The following table presents calculated values of the transverse speed of sound, density and band gap for 17 crystals of two elements. The calculations were performed in GPAW with PBE+D3(BJ). Measured band gaps are usually larger than those calculated with PBE+D3(BJ).

```
crystal	structure	transverse speed of sound (km/s)	density (g/cm³)	band gap (eV)
LaPb3	Cu3Au type	1.540	10.78	0.0
RuSe2	Pa-3	3.494	8.23	0.2
CuH	wurtzite	2.255	6.93	0.6
ZnO	rock salt	3.212	6.85	0.9
HfS2	Pa-3	2.474	6.63	0.5
ZnSe2	Pa-3	2.282	6.06	0.8
CdTe	wurtzite	1.469	5.82	0.8
ZnTe	zinc blende	2.018	5.72	1.3
ZnO	zinc blende	2.613	5.61	0.7
CdSe	wurtzite	1.562	5.59	0.6
ZnO	P4_2/mnm	2.442	5.35	0.8
AlSb	zinc blende	2.631	4.26	1.2
GaP	zinc blende	3.525	4.05	1.6
SnS2	I-42d	1.781	3.84	1.6
TiS2	Pa-3	3.279	3.55	0.0
BaCl2	fluorite	1.855	3.55	5.6
BN	wurtzite	10.590	3.51	5.2
```

The density does not appear to follow the transverse speed of sound in any consistent way across this set of crystals.